## Crystals of three elements: computed quasiparticle mass enhancement and maximum instantaneous d-shell moment

The following quasiparticle mass enhancement and maximum instantaneous d-shell moment of 14 crystals of three elements were calculated with w2dynamics at the PBEsol+DMFT level. Structures used here come from an earlier relaxation with r2SCAN. The DMFT results are for the paramagnetic state at 600 K. The formula alone fixes the mean atomic mass, so this column is not a computed result.

\begin{tabular}{lrrrr}
\hline
crystal & structure & mass enhancement & max. instantaneous moment of a d shell (μB) & mean atomic mass (u) \\
\hline
Ti2InW & P4/mmm & 1.12 & 1.61 & 98.60 \\
TiMoN & Imma & 1.16 & 1.73 & 52.61 \\
TiCu4Ag & F-43m & 1.15 & 1.71 & 68.32 \\
TiNb2Si6 & C222 & 1.07 & 1.71 & 44.69 \\
Ta2VC3 & P-3m1 & 1.14 & 1.77 & 74.81 \\
Sr2CuS3 & Immm & 1.00 & 0.38 & 55.83 \\
ZrTi2O & Cmmm & 1.14 & 1.59 & 50.74 \\
Cu3SbS4 & P1 & 1.00 & 0.42 & 55.08 \\
Al3RhRu2 & Cmmm & 1.17 & 1.38 & 64.33 \\
NiAuO2 & R-3m & 3.52 & 1.76 & 71.92 \\
TiTaGe & I4/mmm & 1.11 & 1.63 & 100.48 \\
TiV3W8 & P-4m2 & 1.35 & 2.07 & 139.28 \\
HfTiSi & P4/nmm & 1.22 & 1.65 & 84.81 \\
TiTa3C4 & Pm-3m & 1.02 & 1.50 & 79.85 \\
\hline
\end{tabular}

The maximum instantaneous d-shell moment of TiV3W8, 2.07 μB, is the largest maximum instantaneous d-shell moment listed, while that of Sr2CuS3, 0.38 μB, is the smallest maximum instantaneous d-shell moment. A larger quasiparticle mass enhancement generally goes with a larger maximum instantaneous d-shell moment across these crystals.

Compare Al3RhRu2 with TiNb2Si6: the quasiparticle mass enhancement is 1.17 against 1.07, while the maximum instantaneous d-shell moment is 1.38 μB against 1.71 μB, so the maximum instantaneous d-shell moment of Al3RhRu2 is smaller despite its larger quasiparticle mass enhancement. The mean maximum instantaneous d-shell moment is 0.84 μB for the 3 crystals that contain copper and 1.67 μB for all others.